### Ionisation energy, minimum direct gap and electron affinity, calculated for films with (001) faces

Below are 13 films with (001) faces with their ionisation energy, minimum direct gap and electron affinity. All values were calculated with LAK using VASP. Each structure had first been relaxed with r2SCAN.

```
crystal       crystal structure                     film  ionisation energy (eV)  minimum direct gap (eV)  electron affinity (eV)
BaCl2(001)                 Pnma                    9.4 Å                   7.294                     6.01                    1.29
BaGeO3(001)          P2_12_12_1                   12.8 Å                   5.475                     4.17                    1.39
Hf2N2O(001)                C2/c                    7.2 Å                   7.438                     3.78                    3.71
TiO2(001)                  Pnma                   18.0 Å                   6.949                     3.25                    3.75
NbInO4(001)                P2/c                   10.3 Å                   7.076                     3.23                    3.85
Al4GeO8(001)               C2/m                   15.1 Å                   6.905                     2.94                    3.96
SrTe(001)                     –  13 Å, Sr at the surface                   4.788                     2.38                    2.41
PbS(001)              rock salt                   11.8 Å                   4.641                     2.06                    2.58
Ge2SnO6(001)               C2/c                    5.3 Å                   7.270                     1.96                    5.45
SnO2(001)                  Pbcn                    5.3 Å                   7.649                     1.46                    6.19
SrSnTe2(001)                  –  13 Å, Sn at the surface                   4.713                     0.90                    3.82
PtSnSe(001)               P2_13                    9.5 Å                   5.185                     0.76                    4.49
Si(001)                    Ia-3         13.3 Å, H-capped                   4.473                     0.56                    3.92
```

The electron affinity and the minimum direct gap broadly run in opposite directions: crystals with a larger electron affinity generally have a smaller minimum direct gap. TiO2(001) and SrTe(001) run against this: TiO2(001) has the larger electron affinity (3.75 eV against 2.41 eV), yet its minimum direct gap is larger, 3.25 eV against 2.38 eV. The electron affinity is almost equal for Al4GeO8(001) and Si(001), at 3.96 eV and 3.92 eV, yet their minimum direct gap differs clearly, 2.94 eV against 0.56 eV. BaCl2(001) has the largest minimum direct gap (6.01 eV), while Si(001) has the smallest minimum direct gap (0.56 eV).